**Calculated mean nearest-neighbour distance, minimum direct gap and ionisation energy of films that contain silicon**

The table lists the mean nearest-neighbour distance, minimum direct gap and ionisation energy of 10 films that contain silicon, which I calculated with PBEsol in the unnamed code.

```
crystal         crystal structure                               film  mean nearest-neighbour distance (Å)  minimum direct gap (eV)  ionisation energy (eV)
CdAg2SiS4(100)              I-42m                             11.0 Å                                2.244                     1.38                   6.173
SiO2(110)                  rutile                              5.9 Å                                1.700                     4.16                   8.140
Si9C(11-20)                   R3m                              3.7 Å                                2.137                     0.70                   5.189
Si3SnCl(100)                    –  13 Å, H-capped, Cl at the surface                                2.299                     0.72                   5.810
SiGeN2O(100)                 P2_1                             14.4 Å                                1.688                     3.13                   6.817
MgSiN2(11-20)                P3m1                              6.2 Å                                1.763                     1.88                   4.978
SnSiO4(110)                C222_1                             15.3 Å                                1.689                     2.80                   8.312
SiGeO4(100)                Pmn2_1                              7.0 Å                                1.762                     1.13                   6.942
HfSiC2(11-20)                 R3m                              9.8 Å                                1.926                     0.96                   3.780
ZrSiC2(11-20)                P3m1                              6.6 Å                                1.940                     0.25                   3.923
```

Of all entries, SiO2(110) shows the largest minimum direct gap, at 4.16 eV, while the smallest minimum direct gap belongs to ZrSiC2(11-20), at 0.25 eV. Crystals with a larger minimum direct gap mostly have a smaller mean nearest-neighbour distance.

This does not hold for CdAg2SiS4(100) and HfSiC2(11-20). With 1.38 eV against 0.96 eV, CdAg2SiS4(100) has the larger minimum direct gap, yet its mean nearest-neighbour distance is larger: 2.244 Å against 1.926 Å. Taking the 4 crystals that contain oxygen separately, I get a mean minimum direct gap of 2.80 eV. The other crystals average 0.98 eV.